**Crystals that contain oxygen: minimum direct gaps**

The minimum direct gaps in the following table were computed in GPAW 26.7.0 with HSE06@PBE, for 8 crystals that contain oxygen. These values were computed on structures that had already been relaxed with r2SCAN. The mean atomic mass in the table is not a result of the calculations. It follows directly from the formula.

```json
[
  {"crystal": "Ag2PbO2", "structure": "I4_1/amd", "mean atomic mass (u)": 91, "minimum direct gap (eV)": 2.23},
  {"crystal": "ZrIn2SnO6", "structure": "R32", "mean atomic mass (u)": 54, "minimum direct gap (eV)": 2.73},
  {"crystal": "Ba2WPbO6", "structure": "I4/m", "mean atomic mass (u)": 76, "minimum direct gap (eV)": 3.25},
  {"crystal": "Ba2Sn3PbO9", "structure": "P4/mmm", "mean atomic mass (u)": 65, "minimum direct gap (eV)": 3.31},
  {"crystal": "SrSnO3", "structure": "I4/mcm", "mean atomic mass (u)": 51, "minimum direct gap (eV)": 3.41},
  {"crystal": "Ta8Ag2O21", "structure": "C2/m", "mean atomic mass (u)": 64, "minimum direct gap (eV)": 4.28},
  {"crystal": "Al2Ga2SiO8", "structure": "Cm", "mean atomic mass (u)": 27, "minimum direct gap (eV)": 5.35},
  {"crystal": "AlNO4", "structure": "P3_121", "mean atomic mass (u)": 17, "minimum direct gap (eV)": 8.00}
]
```

There is a general tendency for the minimum direct gap to fall as the mean atomic mass rises, though not in every case. Compare Ba2Sn3PbO9 and ZrIn2SnO6: the mean atomic mass is higher for Ba2Sn3PbO9 (65 u, against 54 u), but the minimum direct gap is larger (3.31 eV, against 2.73 eV). Of all the crystals here, AlNO4 has the largest minimum direct gap (8.00 eV), while Ag2PbO2 has the smallest (2.23 eV).